**Films that contain indium: electron affinity, band gap and ionisation energy**

This table lists the electron affinity, band gap and ionisation energy of 16 films that contain indium, calculated with LDA in CP2K. All calculations start from structures previously relaxed with PBE.

<table>
<tr><th>crystal</th><th>crystal structure</th><th>film</th><th>electron affinity (eV)</th><th>band gap (eV)</th><th>ionisation energy (eV)</th></tr>
<tr><td>In2SeS(100)</td><td>Pmn2_1</td><td>8.2 Å</td><td>4.628</td><td>1.2</td><td>5.785</td></tr>
<tr><td>AlIn2AsP2(11-20)</td><td>P3m1</td><td>8.3 Å</td><td>4.137</td><td>1.3</td><td>5.443</td></tr>
<tr><td>AlIn2Cu3O6(010)</td><td>C2/m</td><td>4.8 Å</td><td>4.495</td><td>0.2</td><td>4.711</td></tr>
<tr><td>GaInAsP(100)</td><td>Pmn2_1</td><td>4.1 Å</td><td>3.825</td><td>1.7</td><td>5.488</td></tr>
<tr><td>In3AsP2(11-20)</td><td>P3m1</td><td>6.4 Å</td><td>4.700</td><td>0.6</td><td>5.283</td></tr>
<tr><td>Ga2In3As5(100)</td><td>I-4m2</td><td>4.3 Å</td><td>4.118</td><td>1.0</td><td>5.146</td></tr>
<tr><td>Al2GaInN4(11-20)</td><td>P3m1</td><td>6.5 Å</td><td>4.507</td><td>1.4</td><td>5.896</td></tr>
<tr><td>Y3In2N5(11-20)</td><td>R-3m</td><td>3.4 Å</td><td>3.433</td><td>0.6</td><td>4.016</td></tr>
<tr><td>In2SbP(110)</td><td>–</td><td>8 Å, Sb at the surface</td><td>3.912</td><td>0.5</td><td>4.446</td></tr>
<tr><td>AlInBi2(11-20)</td><td>R-3m</td><td>4.3 Å</td><td>4.482</td><td>0.2</td><td>4.661</td></tr>
<tr><td>LaInCu2O4(010)</td><td>C2/m</td><td>7.3 Å</td><td>3.378</td><td>1.3</td><td>4.676</td></tr>
<tr><td>GaIn3Sb4(010)</td><td>Cm</td><td>11.6 Å</td><td>4.276</td><td>0.4</td><td>4.701</td></tr>
<tr><td>AlInO3(11-20)</td><td>R3c</td><td>10.4 Å</td><td>5.375</td><td>1.6</td><td>6.975</td></tr>
<tr><td>ScInO3(10-10)</td><td>P6_3/mmc</td><td>6.0 Å</td><td>5.108</td><td>1.3</td><td>6.435</td></tr>
<tr><td>InSb(110)</td><td>zinc blende</td><td>7.0 Å</td><td>4.497</td><td>0.3</td><td>4.781</td></tr>
<tr><td>InN(110)</td><td>zinc blende</td><td>8.9 Å</td><td>5.160</td><td>0.4</td><td>5.571</td></tr>
</table>

Of the crystals listed, AlInO3(11-20) has the largest electron affinity (5.375 eV) and LaInCu2O4(010) the smallest (3.378 eV). Crystals with a higher ionisation energy tend to have a larger electron affinity as well, although the relation is not strict. GaInAsP(100) and AlIn2Cu3O6(010) run against the tendency: with an ionisation energy of 5.488 eV against 4.711 eV, GaInAsP(100) has the higher ionisation energy, whereas its electron affinity, 3.825 eV against 4.495 eV, is smaller. Although their ionisation energy is almost equal, 5.488 eV for GaInAsP(100) and 5.571 eV for InN(110), the electron affinity differs markedly: 3.825 eV against 5.160 eV.